The table lists the densities of states near the Fermi level of 12 crystals of space group P4/nmm that contain palladium, as calculated at the r2SCAN level with VASP 6.6.1. The geometries used were obtained from a preceding relaxation with PBEsol. The mean atomic mass is not a result of the calculations but follows directly from the chemical formula.

```
crystal,mean atomic mass (u),DOS within 0.2 eV of the Fermi level (states/eV per atom)
NiPdGe,79.25,0.155
BaZnPdSb2,110.53,0.299
Ag2PdSn,110.22,0.328
LaPd2Sb2,119.05,0.334
SrPd2As2,90.06,0.469
NiPdPb,124.10,0.524
InNiPd,93.31,0.534
CoPdGe,79.33,0.600
LaPdSb2,122.21,0.630
VNiPd,72.02,0.847
CeGa2Pd2,98.48,0.850
NiPd,82.56,0.868
```

For the crystals listed, the density of states near the Fermi level does not follow the mean atomic mass in any evident way.